Calculated density of states near the Fermi level and mean nearest-neighbour distance of crystals that contain arsenic

Calculations with PBEsol in GPAW were carried out for 8 crystals that contain arsenic, and the resulting density of states near the Fermi level and mean nearest-neighbour distance are tabulated below. It should be kept in mind that the mean atomic mass depends only on the formula and is not a computed result.

```json
[
  {"crystal": "HgRuAs2 (R3m)", "mean atomic mass (u)": 112.88, "DOS within 0.2 eV of the Fermi level (states/eV per atom)": 0.8, "mean nearest-neighbour distance (Å)": 2.39},
  {"crystal": "MnAs (zinc blende)", "mean atomic mass (u)": 64.93, "DOS within 0.2 eV of the Fermi level (states/eV per atom)": 0.8, "mean nearest-neighbour distance (Å)": 2.38},
  {"crystal": "Mn2AsN (P-6m2)", "mean atomic mass (u)": 49.70, "DOS within 0.2 eV of the Fermi level (states/eV per atom)": 0.8, "mean nearest-neighbour distance (Å)": 2.12},
  {"crystal": "TiAs (rock salt)", "mean atomic mass (u)": 61.39, "DOS within 0.2 eV of the Fermi level (states/eV per atom)": 0.7, "mean nearest-neighbour distance (Å)": 2.56},
  {"crystal": "BaNi2SbAs (I4mm)", "mean atomic mass (u)": 90.28, "DOS within 0.2 eV of the Fermi level (states/eV per atom)": 0.7, "mean nearest-neighbour distance (Å)": 2.59},
  {"crystal": "NaPbAs (P4/nmm)", "mean atomic mass (u)": 101.70, "DOS within 0.2 eV of the Fermi level (states/eV per atom)": 0.4, "mean nearest-neighbour distance (Å)": 2.93},
  {"crystal": "AuSiAs (half-Heusler)", "mean atomic mass (u)": 99.99, "DOS within 0.2 eV of the Fermi level (states/eV per atom)": 0.3, "mean nearest-neighbour distance (Å)": 2.67},
  {"crystal": "Mg2Cu2AsP (P-6m2)", "mean atomic mass (u)": 46.93, "DOS within 0.2 eV of the Fermi level (states/eV per atom)": 0.1, "mean nearest-neighbour distance (Å)": 2.49}
]
```

As a rule, though not without exceptions, the mean nearest-neighbour distance is smaller for those crystals whose density of states near the Fermi level is higher. If BaNi2SbAs is compared with Mg2Cu2AsP, the tendency is seen to be reversed. The density of states near the Fermi level of BaNi2SbAs (0.7 states/eV per atom) is higher than that of Mg2Cu2AsP (0.1 states/eV per atom), whereas its mean nearest-neighbour distance (2.59 Å) is larger than that of Mg2Cu2AsP (2.49 Å). The mean nearest-neighbour distance ranges from 2.12 Å for Mn2AsN to 2.93 Å for NaPbAs.